For 9 crystals of space group P-4m2 that contain antimony I calculated the density, lattice parameter a and band gap with TPSS, using VASP, and collected the results below. Mean atomic mass is listed for reference. It follows from the formula.

| crystal | mean atomic mass (u) | density (g/cm³) | a (Å) | band gap (eV) |
|---|---|---|---|---|
| InAlSb2 | 96.33 | 4.89 | 4.52 | 0.6 |
| In2SbAs | 106.58 | 5.45 | 4.51 | 0.0 |
| GaInSb2 | 107.02 | 5.45 | 4.51 | 0.0 |
| GaAlSb2 | 85.06 | 4.76 | 4.38 | 0.5 |
| AlInSbP | 73.63 | 4.41 | 4.27 | 0.2 |
| Al2SbAs | 62.66 | 3.93 | 4.21 | 0.8 |
| Ga2SbAs | 84.03 | 5.30 | 4.21 | 0.0 |
| In2SbN | 91.35 | 6.23 | 3.94 | 0.0 |
| AlInSbN | 69.39 | 5.57 | 3.64 | 0.0 |

InAlSb2 has the largest lattice parameter a in the table at 4.52 Å, and AlInSbN the smallest at 3.64 Å. Crystals with a larger lattice parameter a mostly have a higher mean atomic mass as well, though not in every case. This does not hold for AlInSbP and In2SbN, though: the lattice parameter a of AlInSbP is larger (4.27 Å compared with 3.94 Å), yet its mean atomic mass is lower than that of In2SbN (73.63 u compared with 91.35 u).